Data on volume per atom, formation energy and net spin moment per atom for crystals that contain gadolinium

Calculations with PBE+U in VASP 6.6.1 supplied the volume per atom, formation energy and net spin moment per atom shown here for 8 crystals that contain gadolinium. Values of mean atomic mass follow from the formula alone.

| crystal | structure | volume per atom (Å³) | formation energy (eV/atom) | net moment per atom (μB) | mean atomic mass (u) |
|---|---|---|---|---|---|
| NaGdTi2O6 | Pmn2_1 | 11.49 | -3.420 | 0.70 | 37 |
| GdCuO2 | Ibam | 14.14 | -2.351 | 0.00 | 63 |
| GdAgGe2O6 | C2/c | 14.66 | -2.305 | 0.70 | 51 |
| GdPd3P | P4/nmm | 17.91 | -0.881 | 1.43 | 101 |
| GdZrCo12P7 | P-6 | 11.85 | -0.795 | 0.08 | 56 |
| KGdAsP | P2_12_12_1 | 28.98 | -0.773 | 0.00 | 76 |
| GdTl2Pd9 | R-3m | 18.55 | -0.296 | 0.58 | 127 |
| Gd2Tl2Bi3Sb | P6/mmm | 31.75 | -0.289 | 0.00 | 184 |

Across the table, mean atomic mass mostly increases along with formation energy, so a higher formation energy tends to mean a higher mean atomic mass. Consider GdAgGe2O6 and GdCuO2. Although the formation energy of GdAgGe2O6 is higher (-2.305 eV/atom against -2.351 eV/atom), its mean atomic mass is lower: 51 u against 63 u. Splitting the table, the 3 crystals that contain oxygen average -2.692 eV/atom in formation energy, while the others average -0.607 eV/atom.